# Crystals of four elements compared by formation energy and net spin moment per atom

Below are formation energy and net spin moment per atom of 7 crystals of four elements, calculated with PBE+U using VASP.

<table>
<tr><th>crystal</th><th>formation energy (eV/atom)</th><th>net moment per atom (μB)</th></tr>
<tr><td>Cs2RbFeO3 (P2_13)</td><td>−1.487</td><td>0.00</td></tr>
<tr><td>Sr2Al3CoO8 (P2_1)</td><td>−3.042</td><td>0.29</td></tr>
<tr><td>AlFeBO4 (Pnma)</td><td>−2.714</td><td>0.00</td></tr>
<tr><td>LiMgCrF6 (P321)</td><td>−3.369</td><td>0.33</td></tr>
<tr><td>NaAlCoF6 (P321)</td><td>−3.180</td><td>0.33</td></tr>
<tr><td>RbGdTa2O7 (P4/mmm)</td><td>−3.318</td><td>0.64</td></tr>
<tr><td>CsVSe2O8 (P321)</td><td>−1.621</td><td>0.17</td></tr>
</table>

The formation energy and the net spin moment per atom tend to move in opposite directions: higher formation energy, smaller net spin moment per atom. An exception: RbGdTa2O7 has a higher formation energy than LiMgCrF6 (−3.318 eV/atom, −3.369 eV/atom), and still its net spin moment per atom is larger (0.64 μB, 0.33 μB).